### Calculated density and effective electron mass of crystals that contain indium

For 11 crystals that contain indium I computed the density and effective electron mass with PBE+D3 in GPAW. The table gives the results.

| crystal | density (g/cm³) | electron mass (mₑ) |
|---|---|---|
| AlInS3 (R32) | 4.0 | 0.13 |
| Al2InAs3 (P3m1) | 4.4 | 0.07 |
| AlGa2In2P5 (Cm) | 4.0 | 0.10 |
| Al2InSb3 (P3m1) | 4.7 | 0.05 |
| In2SeS (P6_3mc) | 5.0 | 0.11 |
| AlGa2InAs4 (P-4m2) | 4.9 | 0.03 |
| GaInSeS (R3m) | 4.8 | 0.12 |
| Al2InP3 (P3m1) | 3.3 | 0.35 |
| AlInO3 (R-3c) | 6.2 | 0.27 |
| In4Se3S (P3m1) | 5.2 | 0.08 |
| InAlN2 (P3m1) | 5.4 | 0.14 |

In this table I see no clear relation between the density and the effective electron mass. At the top of the range in density is AlInO3 with 6.2 g/cm³, at the bottom Al2InP3 with 3.3 g/cm³. I see a steady rise in the density along Al2InP3 3.3 g/cm³, Al2InAs3 4.4 g/cm³, Al2InSb3 4.7 g/cm³, a series in which one element moves down its group.